Computed values of minimum direct gap and effective electron mass for crystals of space group Pm that contain nitrogen

For 11 crystals of space group Pm that contain nitrogen, the minimum direct gap and effective electron mass were computed at the PBEsol level with SIESTA. The results are collected in the table. The geometries used here had been relaxed with PBE. No calculation is required for the mean atomic mass, which is determined by the formula.

```
crystal      minimum direct gap (eV)  electron mass (mₑ)  mean atomic mass (u)
Y3Al3In2N8                     1.351                0.21                 43.09
Al3In2B3N8                     0.924                0.37                 28.44
Sc3Al3In2N8                    1.778                0.28                 34.84
Sc4Ga3BN8                      2.303                0.33                 31.99
Al3Ga3In2N8                    1.043                0.17                 39.49
Ga3In4BN8                      0.354                0.08                 49.46
Hf2GeN4                        1.250                0.40                 69.38
Si2GeSn3N8                     1.013                0.23                 42.64
Al3In2As3N8                    0.703                0.43                 40.46
V3Bi3N8                        0.752                0.82                 63.70
Y4Ga3BN8                       0.530                0.27                 42.98
```

Of all entries, the effective electron mass is largest for V3Bi3N8 (0.82 mₑ) and smallest for Ga3In4BN8 (0.08 mₑ). No clear relation between the minimum direct gap and the effective electron mass is apparent in this table. Averaged over the 4 crystals that contain gallium, the effective electron mass is 0.21 mₑ. For the other crystals the average is 0.39 mₑ.